This entry holds the volume per atom, Young's modulus, bulk modulus and formation energy of 14 crystals of space group Cm, as calculated with MACE-MPA-0 in MACE.

| crystal | volume per atom (Å³) | Young's modulus (GPa) | bulk modulus (GPa) | formation energy (eV/atom) |
|---|---|---|---|---|
| TaW2N3 | 10.2 | 418.9 | 404.74 | -0.525 |
| YSc3In2N6 | 12.5 | 268.9 | 165.88 | -1.154 |
| HfTaNb5N7 | 11.2 | 229.8 | 297.69 | -1.096 |
| Ni5Pd2IrSi8 | 13.1 | 186.4 | 162.41 | -0.529 |
| Zn3Al2GaIn3O12 | 11.8 | 156.4 | 156.87 | -2.056 |
| TaVH | 11.5 | 150.3 | 186.14 | -0.158 |
| Al4CoNi3Si4 | 14.0 | 109.1 | 137.54 | -0.493 |
| Si7GeSn2 | 23.3 | 87.7 | 75.75 | 0.085 |
| Si11GeSn2C2 | 19.1 | 77.1 | 65.39 | 0.278 |
| Ga4Sb2AsP | 25.7 | 77.0 | 55.52 | -0.246 |
| Al2In3As3N2 | 20.2 | 72.5 | 77.67 | -0.296 |
| Si8GeSnPb2 | 24.7 | 71.3 | 65.07 | 0.223 |
| AlGa7Sb3As5 | 25.9 | 70.9 | 53.78 | -0.265 |
| AlGa2In9As12 | 28.2 | 58.2 | 53.56 | -0.262 |

In most pairs of crystals, the one with the higher bulk modulus also has the higher Young's modulus. The tendency does not hold for TaVH and Ni5Pd2IrSi8. Although TaVH has the higher bulk modulus, 186.14 GPa compared with 162.41 GPa, its Young's modulus of 150.3 GPa is lower than the 186.4 GPa of Ni5Pd2IrSi8. TaW2N3 has the highest Young's modulus here, at 418.9 GPa, and AlGa2In9As12 the lowest, at 58.2 GPa. Averaged over the 3 crystals that contain tantalum, the Young's modulus is 266.3 GPa. For the rest it is 112.3 GPa.